# Band gap and mean nearest-neighbour distance across sheets that contain yttrium

The table lists band gap and mean nearest-neighbour distance for 14 sheets that contain yttrium. All values were calculated with PBEsol in VASP.

```
crystal,band gap (eV),mean nearest-neighbour distance (Å)
Y2Se3,1.94,2.781
YClO,4.97,2.473
YSbS3,1.81,2.601
LaYTe6,0.00,3.123
YAsTeSe2,0.96,2.774
YTa2BiS4O4,1.73,2.198
YTe2I2,1.02,2.862
Y2TeSe2,0.98,2.865
YSnSbS4,0.93,2.724
Y2CIBrN,0.00,2.176
YBrO,4.63,2.521
YVS6,0.00,2.273
YNbBr2N2,0.89,2.303
YSb3Te6,0.85,2.966
```

The largest mean nearest-neighbour distance in the table belongs to LaYTe6. The smallest belongs to Y2CIBrN. There is no clear link between band gap and mean nearest-neighbour distance in these data.